The density and lattice parameter a shown in the table for 8 crystals with the zinc-blende structure are not measured but computed, using r2SCAN+D3(BJ) as implemented in VASP. The mean atomic mass given in the table is not a result of the calculations but follows directly from the chemical formula.

```
crystal	mean atomic mass (u)	density (g/cm³)	a (Å)
CuO	39.77	6.0	4.452
MgO	20.15	2.9	4.537
TaN	97.48	12.3	4.728
GaF	44.36	3.3	5.616
BeTe	68.31	5.1	5.627
TiAs	61.39	4.4	5.711
InAs	94.87	5.6	6.079
HgTe	164.09	7.8	6.537
```

Crystals with a larger lattice parameter a tend to have a higher mean atomic mass as well, although this is a tendency rather than a strict rule. A counterexample is provided by TiAs, whose lattice parameter a of 5.711 Å is larger than the 4.728 Å of TaN, while its mean atomic mass (61.39 u) is nevertheless lower than the 97.48 u of TaN. HgTe stands out with a lattice parameter a of 6.537 Å, the largest in the table, while the lattice parameter a of CuO, at 4.452 Å, is the smallest.